The table lists the effective hole mass, bulk modulus, Young's modulus and volume per atom of 7 crystals that contain hafnium, calculated with PBE in GPAW.

| crystal | structure | hole mass (mₑ) | bulk modulus (GPa) | Young's modulus (GPa) | volume per atom (Å³) |
|---|---|---|---|---|---|
| HfTl2As2S6 | P-3 | 0.573 | 27.29 | 35 | 26.7 |
| HfNF | Pmn2_1 | 0.885 | 127.04 | 148 | 14.0 |
| Sr2HfPbO6 | Fm-3m | 1.286 | 137.55 | 183 | 14.9 |
| Hf3SnC4 | P-43m | 0.999 | 143.98 | 122 | 16.3 |
| HfC | zinc blende | 0.707 | 158.86 | 87 | 16.1 |
| BaSrHf2O6 | Fm-3m | 1.268 | 160.47 | 248 | 14.7 |
| HfO2 | rutile | 2.063 | 212.59 | 263 | 12.9 |

Crystals with a higher Young's modulus tend to have a larger effective hole mass as well. The trend does not hold for HfNF and Hf3SnC4. Although the Young's modulus of HfNF is higher (148 GPa compared with 122 GPa), its effective hole mass is smaller, at 0.885 mₑ against 0.999 mₑ.

For the 3 crystals that contain oxygen, the mean effective hole mass is 1.539 mₑ. The remaining crystals average 0.791 mₑ. HfO2 has the largest effective hole mass in the table, and HfTl2As2S6 has the smallest effective hole mass.